# Calculated minimum direct gaps of crystals that contain hydrogen

For 13 crystals that contain hydrogen, the minimum direct gaps were calculated with HSE03 using VASP. The results are collected in the following table. The geometries were not relaxed in these calculations but taken from an earlier relaxation with PBEsol. The mean atomic mass is not a product of the calculations. It is fixed by the chemical formula.

```json
[
  {"crystal": "AlH3 (Pnnm)", "minimum direct gap (eV)": 4.21, "mean atomic mass (u)": 8},
  {"crystal": "NaHO (R3m)", "minimum direct gap (eV)": 5.02, "mean atomic mass (u)": 13},
  {"crystal": "MgH2SO5 (C2/c)", "minimum direct gap (eV)": 7.36, "mean atomic mass (u)": 15},
  {"crystal": "MgH2SeO5 (C2/c)", "minimum direct gap (eV)": 5.42, "mean atomic mass (u)": 21},
  {"crystal": "CaHCl (P6_3/mmc)", "minimum direct gap (eV)": 4.60, "mean atomic mass (u)": 26},
  {"crystal": "MgTeH2O5 (C2/c)", "minimum direct gap (eV)": 3.99, "mean atomic mass (u)": 26},
  {"crystal": "Cs2NaAlH6 (Fm-3m)", "minimum direct gap (eV)": 3.56, "mean atomic mass (u)": 32},
  {"crystal": "SrAlGeH (P3m1)", "minimum direct gap (eV)": 1.63, "mean atomic mass (u)": 47},
  {"crystal": "MgHgHF3 (Cmcm)", "minimum direct gap (eV)": 4.57, "mean atomic mass (u)": 47},
  {"crystal": "BaAlSiH (P3m1)", "minimum direct gap (eV)": 1.58, "mean atomic mass (u)": 48},
  {"crystal": "BaHCl (P6_3/mmc)", "minimum direct gap (eV)": 4.38, "mean atomic mass (u)": 58},
  {"crystal": "CsH (rock salt)", "minimum direct gap (eV)": 2.93, "mean atomic mass (u)": 67},
  {"crystal": "HgH2 (rutile)", "minimum direct gap (eV)": 3.54, "mean atomic mass (u)": 68}
]
```

The minimum direct gap ranges from 1.58 eV for BaAlSiH to 7.36 eV for MgH2SO5. There is a general tendency for the mean atomic mass to be lower in crystals whose minimum direct gap is larger. MgH2SeO5 and AlH3 run against this tendency. MgH2SeO5 has the larger minimum direct gap of the two (5.42 eV against 4.21 eV), yet its mean atomic mass is higher (21 u against 8 u). With values of 3.56 eV and 3.54 eV, Cs2NaAlH6 and HgH2 hardly differ in minimum direct gap. Their mean atomic mass, however, is 32 u and 68 u respectively. The 4 crystals that contain oxygen have a mean minimum direct gap of 5.45 eV, the remaining ones a mean of 3.44 eV.